## Crystals of space group Pmmm: net spin moment per atom and Fermi velocity

I computed net spin moment per atom and Fermi velocity for 10 crystals of space group Pmmm with LDA, using GPAW 26.7.0. The results are in the table. All structures had been relaxed with PBEsol first. The mean atomic mass is not computed. I derived it from the formula.

| crystal | net moment per atom (μB) | mean Fermi velocity (×10⁵ m/s) | mean atomic mass (u) |
|---|---|---|---|
| CoNi2Pt | 0.80 | 2.6 | 93 |
| FePd3 | 0.96 | 3.6 | 94 |
| Fe2CoPt | 1.71 | 2.7 | 91 |
| FeCo2Pd | 1.54 | 2.8 | 70 |
| AlFePtRh | 0.93 | 2.5 | 95 |
| FeCo2Pt | 1.53 | 2.8 | 92 |
| FeNiPdPt | 1.14 | 3.0 | 104 |
| CoPdPtRu | 0.50 | 3.0 | 115 |
| AlFeRe2 | 0.11 | 3.0 | 114 |
| Fe2CoNi | 1.61 | 2.4 | 57 |

Where the mean atomic mass is higher, the net spin moment per atom is mostly smaller. FeNiPdPt and CoNi2Pt go against this. FeNiPdPt has the higher mean atomic mass (104 u against 93 u), yet its net spin moment per atom is larger: 1.14 μB against 0.80 μB.